Table of density of states near the Fermi level and change in volume per atom for point defects in crystals that contain molybdenum

Below you'll find 12 point defects in crystals that contain molybdenum with their density of states near the Fermi level and change in volume per atom. These are calculated values. The method was r2SCAN, run in the unnamed plane-wave code.

| crystal | crystal structure | defect | DOS within 0.4 eV of the Fermi level (states/eV per atom) | change in volume (%) |
|---|---|---|---|---|
| AlMoB | Cmcm | 10% W | 0.203 | -0.03 |
| MoP2 | Cmc2_1 | Ti-doped, cell of 36 atoms | 0.209 | 0.48 |
| TaMoN | P4/nmm | 12.5% As | 0.249 | 5.30 |
| WMoSi2C4 | P3m1 | Al-doped, cell of 32 atoms | 0.384 | 0.85 |
| Ta2WMoC4 | Amm2 | S-doped, cell of 24 atoms | 0.419 | 2.85 |
| NbW2Mo | Pmmm | 25% Ta | 0.421 | -0.02 |
| WMoN2 | P-3m1 | Nb-doped, cell of 36 atoms | 0.434 | 0.42 |
| Ti2MoSi2 | P4/mbm | W-doped, cell of 30 atoms | 0.448 | -0.09 |
| MoAs | P6_3/mmc | Sb-doped, cell of 32 atoms | 0.448 | 2.97 |
| W2Mo3Si3 | Ibam | Al-doped, cell of 32 atoms | 0.541 | 0.56 |
| Mo3Sn | Pm-3n | Pb-doped, cell of 32 atoms | 0.560 | 0.43 |
| Al2Mo | Cmmm | Cd-doped, cell of 54 atoms | 0.594 | 0.64 |

Knowing the change in volume per atom of a crystal here tells you little about its density of states near the Fermi level.